Table of band gap and density for crystals that contain indium

For 16 crystals that contain indium I computed the band gap and density with r2SCAN+D3(BJ). The calculations were carried out in VASP 6.6.1, and the table summarizes the results.

\begin{tabular}{lrrr}
\hline
crystal & structure & band gap (eV) & density (g/cm³) \\
\hline
Al2GaInP4 & P3m1 & 1.57 & 3.518 \\
AlGaIn2P4 & R3m & 1.30 & 4.122 \\
ZnIn2S4 & P6\_3mc & 0.58 & 4.428 \\
GaIn2SeS3 & P3m1 & 0.00 & 4.566 \\
InP & wurtzite & 1.19 & 4.769 \\
ScIn2Sb2As & P-6m2 & 0.00 & 4.854 \\
AlGa2InAs4 & R3m & 0.76 & 5.062 \\
InS & C2/m & 1.52 & 5.155 \\
In4Se3S & Cm & 0.93 & 5.250 \\
Al3InN4 & Pm-3m & 2.77 & 5.505 \\
In2Se3 & R3m & 0.00 & 5.629 \\
In2Se3 & P-3m1 & 0.29 & 5.987 \\
InSe & I4/mmm & 0.00 & 6.539 \\
Ga2InBi2Sb & P3m1 & 0.00 & 6.722 \\
In2Ge2O7 & Fd-3m & 2.10 & 7.022 \\
AlIn3N4 & Pm-3m & 1.13 & 7.621 \\
\hline
\end{tabular}

The mean band gap is 0.24 eV among the 5 crystals that contain selenium and 1.17 eV among those that do not. The band gap and the density show no consistent relation across these crystals.